## Calculated Young's modulus, lattice parameter c, bulk modulus and band gap of crystals of space group Immm that contain oxygen

The table below collects the Young's modulus, lattice parameter c, bulk modulus and band gap of 10 crystals of space group Immm that contain oxygen, all of them calculated with PBEsol in Quantum ESPRESSO 7.5.

```
crystal    Young's modulus (GPa)   c (Å)  bulk modulus (GPa)  band gap (eV)
SiGe3O8                      363  6.1925              243.14          2.280
HfSi2SnO8                    330  6.4738              248.07          2.535
Si3PbO8                      297  6.3941              230.28          2.014
Hf3SiO8                      273  6.6168              228.32          2.757
Sc2TaNbO8                    246  6.8345              201.72          2.263
SiSn3O8                      236  6.5750              205.21          1.407
Ge3PbO8                      215  6.5661              191.95          0.452
Sn3PbO8                      194  6.8303              175.86          0.184
NaO                           64  6.0826               48.28          1.886
RbO                           29  7.0108               29.09          1.821
```

Of the crystals listed, SiGe3O8 has the highest Young's modulus, 363 GPa, and RbO the lowest, at 29 GPa. A tendency can be seen between the two properties, in that a higher bulk modulus usually comes with a higher Young's modulus. Compare HfSi2SnO8 and SiGe3O8. Although the bulk modulus of HfSi2SnO8 is higher (248.07 GPa against 243.14 GPa), its Young's modulus (330 GPa) is lower than the 363 GPa of SiGe3O8.